# A survey of volume per atom and band gap in crystals of space group P1 that contain tin

Here we compare 12 crystals of space group P1 that contain tin in terms of their volume per atom and band gap. The values were computed with PBEsol, using VASP. It is well known that PBEsol usually underestimates band gaps compared with measurement.

```json
[
  {"crystal": "Mg4Si2GeSnO12", "volume per atom (Å³)": 11.91, "band gap (eV)": 2.8},
  {"crystal": "Si6Ge3Sn3N16", "volume per atom (Å³)": 12.31, "band gap (eV)": 2.6},
  {"crystal": "Mg4ZrSi2SnN8", "volume per atom (Å³)": 12.27, "band gap (eV)": 2.5},
  {"crystal": "Si6GeSn5N16", "volume per atom (Å³)": 13.02, "band gap (eV)": 1.7},
  {"crystal": "Mg4SiGe2SnO12", "volume per atom (Å³)": 11.03, "band gap (eV)": 0.6},
  {"crystal": "Si8GeSn", "volume per atom (Å³)": 21.47, "band gap (eV)": 0.4},
  {"crystal": "SiSn3", "volume per atom (Å³)": 27.16, "band gap (eV)": 0.0},
  {"crystal": "Si3Sn", "volume per atom (Å³)": 20.66, "band gap (eV)": 0.0},
  {"crystal": "AuPtGe7Sn", "volume per atom (Å³)": 18.83, "band gap (eV)": 0.0},
  {"crystal": "Cd2GeSnAs4", "volume per atom (Å³)": 26.80, "band gap (eV)": 0.0},
  {"crystal": "Sn6Te3SeS4", "volume per atom (Å³)": 27.83, "band gap (eV)": 0.0},
  {"crystal": "Zn2SnPbSb2As2", "volume per atom (Å³)": 28.63, "band gap (eV)": 0.0}
]
```

The volume per atom is largest for Zn2SnPbSb2As2 (28.63 Å³) and smallest for Mg4SiGe2SnO12 (11.03 Å³). As a rule, crystals with a larger volume per atom tend to have a smaller band gap, though the tendency is not strict. Compare Si6Ge3Sn3N16 with Mg4SiGe2SnO12. Although Si6Ge3Sn3N16 has the larger volume per atom (12.31 Å³ versus 11.03 Å³), its band gap of 2.6 eV is larger than that of Mg4SiGe2SnO12, which is 0.6 eV.